Calculated electron affinity, ionisation energy and band gap for films that contain indium

Below, the electron affinity, ionisation energy and band gap are listed for 16 films that contain indium. These values were obtained from calculations with HSE06@PBE in GPAW. The calculations were done on structures that had previously been relaxed with PBEsol.

```
crystal             crystal structure                     film  electron affinity (eV)  ionisation energy (eV)  band gap (eV)
AlGa4InAs2P4(010)                  Cm                    5.9 Å                    4.89                   5.604           0.71
Al3In2P5(100)                    Imm2                    6.0 Å                    4.75                   5.870           1.12
AlIn2P3(010)                       Cc                    6.1 Å                    4.63                   5.805           1.18
GaIn2P3(11-20)                   P3m1                    6.1 Å                    4.52                   5.686           1.17
AlIn2As3(11-20)                  P3m1                    6.3 Å                    4.47                   5.433           0.96
GaInS3(010)                        Cc                    6.7 Å                    4.46                   7.130           2.67
AlGaInP3(110)                  C222_1                   15.9 Å                    4.16                   5.565           1.40
InAlN2(100)                    Pmn2_1                    4.9 Å                    4.16                   6.011           1.85
In2PBr(100)                    Pmn2_1                    4.1 Å                    4.12                   5.494           1.37
InP(110)                  zinc blende                   22.9 Å                    3.99                   5.555           1.57
In2SbAs(110)                        –   9 Å, As at the surface                    3.88                   4.964           1.08
AlGa3In2As6(10-10)               P31m                   18.4 Å                    3.88                   5.208           1.33
AlGa2InO6(100)                      –  12 Å, In at the surface                    3.78                   7.772           3.99
Al3InO6(100)                        –  12 Å, In at the surface                    2.95                   7.714           4.76
InTlI2(010)                         –  12 Å, Tl at the surface                    2.64                   4.391           1.76
KInS2(110)                      I-42d                    5.1 Å                    2.06                   5.867           3.80
```

The band gap ranges from 0.71 eV for AlGa4InAs2P4(010) to 4.76 eV for Al3InO6(100). A tendency can be seen for the electron affinity to be smaller where the band gap is larger. This does not hold for GaInS3(010) and In2SbAs(110). The band gap of GaInS3(010) is larger (2.67 eV against 1.08 eV), but its electron affinity is larger, at 4.46 eV against 3.88 eV. Another case of this kind is given by InAlN2(100) and AlGa3In2As6(10-10). The band gap of InAlN2(100) is larger, at 1.85 eV against 1.33 eV, but the electron affinity of InAlN2(100) is larger, with 4.16 eV compared with 3.88 eV for AlGa3In2As6(10-10). The 7 crystals that contain phosphorus have a mean band gap of 1.22 eV, and the others one of 2.47 eV.